### Table of shear modulus, elastic constant C12, elastic constant C13 and longitudinal speed of sound for crystals that contain sulfur

For 9 crystals that contain sulfur I computed the shear modulus, elastic constant C12, elastic constant C13 and longitudinal speed of sound using PET-OMat-S as implemented in UPET. The values are collected below.

| crystal | shear modulus (GPa) | C12 (GPa) | C13 (GPa) | longitudinal speed of sound (km/s) |
|---|---|---|---|---|
| GaAgHg2S4 (I-42m) | 18 | 47.2 | 47 | 3.596 |
| Mn2TeS (R3m) | 6 | 17.7 | 20 | 2.877 |
| Zn3Cd5SeS7 (P3m1) | 21 | 42.0 | 37 | 4.272 |
| ZnCd5Se4S2 (P3m1) | 17 | 39.0 | 33 | 3.766 |
| Sn8Te4SeS3 (R-3m) | 21 | 28.6 | 37 | 3.561 |
| GaCuS2 (I-42d) | 35 | 61.4 | 61 | 5.344 |
| NiS (NiAs type) | 18 | 116.8 | 107 | 5.197 |
| ZnCd3SeS3 (P3m1) | 19 | 42.5 | 36 | 4.086 |
| Zn2CdSe2S (I-4m2) | 24 | 25.1 | 45 | 4.179 |

Where the elastic constant C13 is higher, the longitudinal speed of sound tends to be higher too, with some exceptions. Compare GaAgHg2S4 with Zn3Cd5SeS7: the first has the higher elastic constant C13 (47 GPa against 37 GPa) and still the lower longitudinal speed of sound (3.596 km/s against 4.272 km/s). GaCuS2 has the highest longitudinal speed of sound in the table, 5.344 km/s, and Mn2TeS the lowest, 2.877 km/s.